Calculated band gap, mean nearest-neighbour distance and formation energy of crystals that contain yttrium

For 16 crystals that contain yttrium, the table lists band gap, mean nearest-neighbour distance and formation energy. These are calculated values, obtained with r2SCAN in the unnamed code. Just to be clear, the mean atomic masses are not computed results but are simply derived from the formulae.

| crystal | band gap (eV) | mean nearest-neighbour distance (Å) | mean atomic mass (u) | formation energy (eV/atom) |
|---|---|---|---|---|
| YAuGe (P6_3mc) | 0.0 | 2.739 | 120 | -0.9334 |
| Y4As2Te3 (P-43m) | 0.3 | 2.934 | 99 | -1.0670 |
| GdYGe2 (Amm2) | 0.0 | 2.834 | 98 | -0.9497 |
| Y3Mg3Ag2Hg (Amm2) | 0.0 | 2.919 | 84 | -0.1778 |
| Y3Mg3Ag2Au (Amm2) | 0.0 | 2.886 | 84 | -0.2371 |
| Y3InO (Pm-3m) | 0.0 | 2.583 | 80 | -1.5946 |
| Y3Ga8 (Immm) | 0.0 | 2.637 | 75 | -0.6300 |
| YSc3Cu4 (Im-3m) | 0.0 | 2.854 | 60 | -0.2530 |
| Y3Ga2InN6 (Cm) | 1.7 | 2.198 | 50 | -0.9345 |
| Y2AlGaN4 (P3m1) | 1.6 | 2.001 | 41 | -1.1981 |
| YAlGaN3 (P3m1) | 1.4 | 2.165 | 38 | -0.9821 |
| YScO3 (cubic perovskite) | 2.9 | 2.157 | 36 | -3.3736 |
| LaY3Al4O12 (Im-3m) | 3.6 | 2.005 | 35 | -3.5442 |
| YScAl2N4 (P4/mmm) | 0.8 | 2.136 | 30 | -1.3781 |
| YAl4GaN6 (C2) | 3.7 | 2.007 | 29 | -1.1667 |
| YAl3N4 (Cmmm) | 2.2 | 2.082 | 28 | -1.3061 |

Of all the crystals here, Y4As2Te3 has the largest mean nearest-neighbour distance (2.934 Å) and Y2AlGaN4 the smallest (2.001 Å). In most cases a higher mean atomic mass goes with a larger mean nearest-neighbour distance, although there are exceptions. Y2AlGaN4 goes against this: its mean atomic mass is higher than that of YScAl2N4 (41 u against 30 u), yet its mean nearest-neighbour distance is smaller (2.001 Å against 2.136 Å).